## Density of states near the Fermi level and work function of films that contain tantalum

Below you'll find density of states near the Fermi level and work function for 13 films that contain tantalum. These are calculated values. I used SIESTA 5.4.2 with RPBE. The structures were relaxed first, with PBE. These calculations used them as they were.

```
crystal,crystal structure,film,DOS within 0.2 eV of the Fermi level (states/eV per atom),work function (eV)
TaNb3Ru4(010),Cmmm,6.0 Å,1.196,3.9
TaV(100),P2_1/m,5.5 Å,1.396,3.0
Ta6CN5(010),Amm2,9.1 Å,0.464,4.3
ScTaGe4(110),F222,8.9 Å,0.532,3.5
TaNbAsP(100),Imm2,10.1 Å,0.559,4.2
TaWMo(110),Fmm2,5.3 Å,1.077,3.6
Ta5Ge2As3(100),–,"9 Å, Ge at the surface",0.651,4.2
Ta2NbC3(001),Immm,9.5 Å,0.378,3.7
TaNb5N6(10-10),P-62m,13.3 Å,0.397,3.5
Ta3CN2(010),Amm2,4.6 Å,1.062,3.9
Ta2Pt6Si3Ge(100),–,"8 Å, Ta at the surface",0.425,4.5
Ta5Si2As3(100),–,"9 Å, Si at the surface",0.679,4.2
HfTi2TaSi4(010),–,"10 Å, Ta at the surface",0.653,3.9
```

I see no clear link between work function and density of states near the Fermi level in this table. TaV(100) has the highest density of states near the Fermi level, at 1.396 states/eV per atom. Ta2NbC3(001) has the lowest, at 0.378 states/eV per atom.